Here is what I got for 9 crystals of space group F-43m. The table lists their density of states near the Fermi level, degree of spin polarisation near the Fermi level and maximum atomic spin moment, all calculated with LDA (VWN) in FLEUR MaX-R8.1. Before these calculations, the geometries had already been relaxed with PBEsol.

| crystal | DOS within 0.2 eV of the Fermi level (states/eV per atom) | degree of spin polarisation (%) | max. spin moment of an atom (μB) |
|---|---|---|---|
| MnCoRuSi | 0.6 | 97 | 2.8 |
| HfCoNiRu | 0.9 | 57 | 1.7 |
| TiCoNiRu | 1.0 | 50 | 1.7 |
| TaCoNiRu | 1.0 | 78 | 1.5 |
| CoNi2Cu | 1.1 | 69 | 1.6 |
| CoNi2Pd | 1.5 | 73 | 1.9 |
| MnCoNi2 | 1.9 | 23 | 2.6 |
| CoNi2Ru | 2.0 | 4 | 1.5 |
| CoNiCuRu | 2.0 | 7 | 1.7 |

The degree of spin polarisation near the Fermi level and the density of states near the Fermi level run against each other fairly well: a higher degree of spin polarisation near the Fermi level mostly means a lower density of states near the Fermi level, with some exceptions. One case that doesn't fit is CoNi2Pd compared with TiCoNiRu. The degree of spin polarisation near the Fermi level of CoNi2Pd is 73 % and that of TiCoNiRu is 50 %, but the density of states near the Fermi level of CoNi2Pd (1.5 states/eV per atom) is higher than the 1.0 states/eV per atom of TiCoNiRu.